### Point defects in crystals that contain hafnium: change in volume per atom and distance to the site's neighbours

I calculated the change in volume per atom and distance to the site's neighbours of 13 point defects in crystals that contain hafnium with PBE, using the unnamed code, and the table lists the results.

```
crystal,crystal structure,defect,change in volume (%),mean distance to neighbours (Å)
HfSn3O8,C2/m,6.25% N,0.94,2.131
ZrHfCrN3,P3m1,"V-doped, cell of 36 atoms",0.40,2.163
Hf3Ti2N5,C2/m,"C-doped, cell of 30 atoms",0.47,2.183
HfTiPb2O6,I4mm,12.5% Bi,0.10,2.626
ZrHf3O8,Amm2,"Sc-doped, cell of 24 atoms",0.07,2.098
HfTi2N3,P2/m,8.33% C,0.55,2.198
SrHfO3,I4/mcm,"Ba-doped, cell of 40 atoms",0.81,2.844
Zr2Hf2N3,R3m,"C-doped, −0.8% biaxial strain in the (0001) plane, cell of 28 atoms",0.18,2.292
HfGe2Sn,R3m,"Ga-doped, cell of 28 atoms",-1.62,2.538
ZrHfSi2O8,I-4m2,"Nb-doped, cell of 48 atoms",-0.16,2.188
HfSi2N4,Cc,4.17% O,0.31,1.750
ZrHf,WC type,"Sc-doped, cell of 36 atoms",-0.03,3.191
HfTiSi2Ge2,F222,25% Sn,5.56,2.928
```

In this table the change in volume per atom and the distance to the site's neighbours show no clear relation. A mean change in volume per atom of 1.90 % for the 3 crystals that contain silicon stands against a mean of 0.19 % for all others.